Calculations with PET-OMat-S in UPET supplied the defect formation energy, maximum shift of a host atom and outward shift of the neighbours shown for the 9 point defects in crystals that contain hafnium in this table.

| crystal | crystal structure | defect | defect formation energy (eV) | max. shift of a host atom (Å) | mean outward shift of neighbours (Å) |
|---|---|---|---|---|---|
| HfS2 | – | S-on-Hf antisite, sheet, cell of 36 atoms | 6.923 | 0.5 | 0.00 |
| ZrHfSe4 | R-3m | Se vacancy (next to 3 Hf, 3 Se and 1 Zr), cell of 23 atoms | −0.045 | 0.7 | −0.22 |
| Hf3Nb2CN4 | R-3m | N vacancy (next to 3 Hf and 3 Nb), cell of 39 atoms | 2.320 | 0.1 | 0.01 |
| Cs2HfI6 | Fm-3m | Cs vacancy, cell of 35 atoms | 3.258 | 0.0 | 0.04 |
| ZrHfCN | P3m1 | N vacancy, cell of 35 atoms | 2.730 | 0.1 | 0.07 |
| Zr2Hf3C2N3 | Cm | Hf vacancy (site 1 of 3), cell of 29 atoms | 4.760 | 0.1 | 0.11 |
| Hf5CN4 | I4/m | Hf vacancy (next to 2 C and 4 N), cell of 29 atoms | 3.242 | 0.1 | 0.09 |
| ZrHfN2 | P4/mmm | Hf-on-Zr antisite, cell of 32 atoms | −0.044 | 0.0 | −0.04 |
| Hf2CoCu | P4/mmm | Cu vacancy, cell of 31 atoms | 0.853 | 0.1 | −0.06 |

As a rule, though with exceptions, a crystal whose outward shift of the neighbours is larger also has a higher defect formation energy. Among the crystals that break the pattern are the N vacancy in ZrHfCN and the S-on-Hf antisite in HfS2, where a larger outward shift of the neighbours for the N vacancy in ZrHfCN (0.07 Å against 0.00 Å) goes with a lower defect formation energy (2.730 eV against 6.923 eV). Of the crystals in the table, the Hf vacancy in Zr2Hf3C2N3 has the largest outward shift of the neighbours, at 0.11 Å, and the Se vacancy in ZrHfSe4 has the smallest, at −0.22 Å. The energies listed are for neutral defects, with atoms exchanged against the pure elements.